# Table of crystals that contain oxygen with their minimum direct gaps

For 8 crystals that contain oxygen, the table gives minimum direct gaps. Everything in it was computed with rSCAN in VASP 6.6.1. Structural relaxation was done separately, with PBEsol, before any of these values were calculated. The mean atomic mass column comes straight from the formula, not from the calculations.

| crystal | structure | mean atomic mass (u) | minimum direct gap (eV) |
|---|---|---|---|
| CsTe2O6 | R-3m | 53.79 | 0.6 |
| CsCuO | Cmcm | 70.82 | 1.4 |
| NbNO | I4_1md | 40.97 | 1.8 |
| ZrTi2Pb3O9 | P4mm | 63.50 | 2.3 |
| HfSi3O8 | P2/m | 32.56 | 2.4 |
| AlBiO3 | R3c | 56.79 | 3.4 |
| Ba3SrNb2O9 | P6_3/mmc | 55.29 | 3.9 |
| ZrHfO4 | P2_1/m | 55.62 | 4.9 |

As far as this table goes, the minimum direct gap doesn't follow the mean atomic mass in any consistent way. Of all the crystals listed, ZrHfO4 has the largest minimum direct gap and CsTe2O6 the smallest minimum direct gap: 4.9 eV and 0.6 eV, respectively.